Density and volume per atom across crystals of space group R3m

For 13 crystals of space group R3m, density and volume per atom were calculated with LDA using Quantum ESPRESSO 7.5. The results are tabulated below. Unlike the other columns, the mean atomic mass comes from the formula alone.

| crystal | density (g/cm³) | volume per atom (Å³) | mean atomic mass (u) |
|---|---|---|---|
| Zr3C2 | 6.6 | 15.0 | 59.54 |
| Na4HgRh2Si | 6.5 | 16.7 | 65.81 |
| GeS | 4.6 | 18.8 | 52.34 |
| InBAs2 | 5.7 | 19.9 | 68.87 |
| Si3Ge | 3.2 | 20.2 | 39.22 |
| GaAlAs2 | 4.5 | 22.7 | 61.64 |
| LiAlPI | 3.3 | 24.4 | 47.95 |
| ZnHgSe2 | 7.1 | 24.6 | 105.98 |
| GaInAs2 | 5.6 | 24.7 | 83.60 |
| Ga2SbAs | 5.6 | 24.8 | 84.03 |
| In4SbAs2P | 5.6 | 28.1 | 95.23 |
| Sb2Te2Se | 6.7 | 28.7 | 115.54 |
| InAlSb2 | 5.2 | 30.8 | 96.33 |

A larger volume per atom generally goes with a higher mean atomic mass in this set. One exception is LiAlPI compared with Na4HgRh2Si: its volume per atom is larger (24.4 Å³ against 16.7 Å³), but its mean atomic mass is lower (47.95 u against 65.81 u).

Si3Ge is a further exception: its volume per atom is larger than that of Zr3C2 (20.2 Å³ against 15.0 Å³), yet its mean atomic mass is lower (39.22 u against 59.54 u). The volume per atom ranges from 15.0 Å³ for Zr3C2 to 30.8 Å³ for InAlSb2. The 4 crystals that contain antimony have a mean volume per atom of 28.1 Å³, the others one of 20.8 Å³. LiAlPI and GaInAs2 match closely in volume per atom, at 24.4 Å³ and 24.7 Å³, while their mean atomic mass values, 47.95 u and 83.60 u, are clearly apart.